Here are the mean nearest-neighbour distance, Young's modulus and formation energy I calculated for 8 crystals of space group Immm, using PET-OMat-S as implemented in UPET.

| crystal | mean nearest-neighbour distance (Å) | Young's modulus (GPa) | formation energy (eV/atom) |
|---|---|---|---|
| Ti5CN4 | 2.126 | 419 | -1.62 |
| Sc6GaInN8 | 2.233 | 301 | -1.41 |
| Zr2NbCN2 | 2.262 | 368 | -1.32 |
| Y2Ni2Ge | 2.653 | 94 | -0.63 |
| Nb2MoSi6 | 2.646 | 315 | -0.45 |
| CoRu2Si6 | 2.330 | 160 | -0.38 |
| Ni4PtSi10 | 2.363 | 99 | -0.36 |
| Mg6SiGe2 | 2.761 | 100 | -0.23 |

Ti5CN4 comes out with the highest Young's modulus in the table (419 GPa), and Y2Ni2Ge with the lowest Young's modulus (94 GPa). The mean nearest-neighbour distance and the Young's modulus broadly run against each other here, so that a larger mean nearest-neighbour distance usually comes with a lower Young's modulus. Not every pair fits, though. Nb2MoSi6 has a mean nearest-neighbour distance of 2.646 Å and CoRu2Si6 one of 2.330 Å, so Nb2MoSi6 is the one with the larger mean nearest-neighbour distance, and still its Young's modulus of 315 GPa is higher than the 160 GPa of CoRu2Si6. If you separate out the 3 crystals that contain nitrogen, their mean Young's modulus is 363 GPa, against 154 GPa for the remaining ones. A similar mean nearest-neighbour distance does not guarantee a similar Young's modulus: Y2Ni2Ge and Nb2MoSi6 have mean nearest-neighbour distances of 2.653 Å and 2.646 Å but Young's moduli of 94 GPa and 315 GPa.